## Computed values of ionisation energy and band gap for films with (11-20) faces

In the table I have put together the ionisation energy and band gap of 14 films with (11-20) faces. I calculated every value myself in VASP at the r2SCAN level. All structures were taken from an earlier relaxation with PBE.

| crystal | crystal structure | film | ionisation energy (eV) | band gap (eV) |
|---|---|---|---|---|
| WSiC2(11-20) | R3m | 6.2 Å | 4.7 | 0.164 |
| Sb(11-20) | R-3m | 6.6 Å | 4.8 | 0.407 |
| GeSn(11-20) | R-3m | 6.6 Å, H-capped | 4.9 | 0.971 |
| PtTeS(11-20) | P3m1 | 3.8 Å | 4.9 | 0.812 |
| In3SbAsN(11-20) | P3m1 | 8.3 Å | 4.9 | 0.392 |
| GaInSb2(11-20) | P3m1 | 9.1 Å | 5.0 | 1.131 |
| GeTe(11-20) | R3m | 6.3 Å | 5.1 | 0.773 |
| Al4Bi2SbP(11-20) | P3m1 | 4.3 Å | 5.4 | 1.787 |
| Cd2SeS(11-20) | R-3m | 7.9 Å | 5.4 | 0.599 |
| AlGa2In2P5(11-20) | R3m | 6.0 Å | 5.6 | 0.878 |
| AlGaInP3(11-20) | P3m1 | 8.0 Å | 5.7 | 1.702 |
| Mg2SeS(11-20) | R3m | 10.3 Å | 6.4 | 3.385 |
| BaMgC2O6(11-20) | R-3m | 5.1 Å | 6.7 | 4.623 |
| SrSb2O6(11-20) | P-31m | 8.0 Å | 7.4 | 2.321 |

When I compared the ionisation energy with the band gap, a higher ionisation energy was most of the time linked to a larger band gap. I noticed at least one case that does not fit. With 5.4 eV, the ionisation energy of Cd2SeS(11-20) is higher than the 4.9 eV of GeSn(11-20), but the band gap of Cd2SeS(11-20) is smaller, at 0.599 eV against 0.971 eV.